# Calculated density, lattice parameter a and Fermi velocity of crystals of space group P4/mmm that contain carbon

This section reports calculated density, lattice parameter a and Fermi velocity for 6 crystals of space group P4/mmm that contain carbon. All values were obtained with revTPSS as implemented in VASP 6.6.1.

```
crystal  density (g/cm³)  a (Å)  mean Fermi velocity (×10⁵ m/s)
NbVC2              6.871  3.065                             5.2
ZrTiCN             6.054  3.195                             6.3
ZrNbC2             7.217  3.242                             6.7
HfNbC2            10.491  3.214                             7.1
TaNbC2            11.148  3.156                             8.7
Hf2CN             13.362  3.229                             9.1
```

- Of the crystals in the table, Hf2CN has the highest Fermi velocity at 9.1 ×10⁵ m/s, and NbVC2 the lowest at 5.2 ×10⁵ m/s.
- There is a general tendency for the Fermi velocity to be higher in crystals with a higher density.
- Not every pair follows the trend, however. NbVC2 has a higher density than ZrTiCN, with 6.871 g/cm³ compared with 6.054 g/cm³, but its Fermi velocity of 5.2 ×10⁵ m/s is lower than the 6.3 ×10⁵ m/s of ZrTiCN.